Calculated maximum shift of a host atom, defect formation energy and outward shift of the neighbours of mercury vacancies

For 13 mercury vacancies we computed the maximum shift of a host atom, defect formation energy and outward shift of the neighbours at the r2SCAN level in the unnamed plane-wave code. The results are given in the following table.

| crystal | crystal structure | defect | max. shift of a host atom (Å) | defect formation energy (eV) | mean outward shift of neighbours (Å) |
|---|---|---|---|---|---|
| CdHg2Se3 | P3m1 | Hg vacancy (site 1 of 2), cell of 23 atoms | 0.219 | 2.261 | −0.2 |
| ZnHg3Te2Se2 | Cm | Hg vacancy (next to 1 Se and 3 Te), cell of 31 atoms | 0.399 | 1.608 | −0.3 |
| HgP4 | P2_1/c | Hg vacancy, cell of 39 atoms | 0.566 | 1.588 | −0.2 |
| Tl2HgSiTe4 | I-42m | Hg vacancy, cell of 31 atoms | 0.237 | 1.758 | 0.0 |
| ZnHg2Te3 | Cm | Hg vacancy (site 4 of 4), cell of 23 atoms | 0.285 | 1.521 | −0.2 |
| HgSnCO | R3m | Hg vacancy, cell of 63 atoms | 0.252 | 2.294 | 0.2 |
| Cd3HgTe2SeS | Cm | Hg vacancy, cell of 31 atoms | 0.415 | 2.203 | −0.2 |
| AgHgAsS3 | Cc | Hg vacancy, cell of 35 atoms | 0.612 | 2.155 | 0.1 |
| Hg5Te2S3 | R3m | Hg vacancy (site 5 of 5), cell of 29 atoms | 0.435 | 1.250 | −0.4 |
| KHg2 | Imma | Hg vacancy, cell of 23 atoms | 0.096 | 0.035 | 0.0 |
| CdHgTeSe | P3m1 | Hg vacancy, cell of 35 atoms | 0.294 | 2.071 | −0.1 |
| Ba2CuHgS4 | P4/mmm | Hg vacancy, cell of 31 atoms | 0.611 | 1.565 | 0.3 |
| Hg6TeSe5 | P3m1 | Hg vacancy (site 5 of 6), cell of 35 atoms | 0.258 | 2.179 | −0.2 |

Of all the crystals listed, the Hg vacancy in AgHgAsS3 has the largest maximum shift of a host atom at 0.612 Å, while the Hg vacancy in KHg2 has the smallest at 0.096 Å. The defect formation energy and the maximum shift of a host atom appear unrelated in this table, at least in any clear way. With defect formation energies of 2.155 eV and 2.179 eV, the Hg vacancy in AgHgAsS3 and the Hg vacancy in Hg6TeSe5 are almost level, but the maximum shift of a host atom separates them clearly: 0.612 Å against 0.258 Å. The 4 crystals that contain sulfur have a mean maximum shift of a host atom of 0.518 Å, compared with 0.290 Å for the others.